We report the mean nearest-neighbour distance and band gap of 8 crystals of space group I-42m. All values were computed with PBEsol in VASP 6.6.1.

```
crystal,mean nearest-neighbour distance (Å),band gap (eV)
ScHf2AgO6,2.13,1.88
MgAg2SnSe4,2.58,0.00
NiSi3P4,2.19,0.27
CdAg2SiSe4,2.42,0.31
SrCaPb2Se6,2.75,0.00
CdCu2SnS4,2.33,0.00
KAg2PS4,2.31,1.19
Pt4TeS3,2.35,0.25
```

In most cases, the crystals with a larger mean nearest-neighbour distance have a smaller band gap. Compare CdAg2SiSe4 with CdCu2SnS4. The mean nearest-neighbour distance is larger for CdAg2SiSe4 (2.42 Å against 2.33 Å). The band gap is larger for CdAg2SiSe4 (0.31 eV against 0.00 eV). CdCu2SnS4 and KAg2PS4 nearly match in mean nearest-neighbour distance (2.33 Å against 2.31 Å). In band gap they differ clearly (0.00 eV against 1.19 eV). At 2.75 Å, SrCaPb2Se6 shows the largest mean nearest-neighbour distance of the set. ScHf2AgO6 shows the smallest, with 2.13 Å.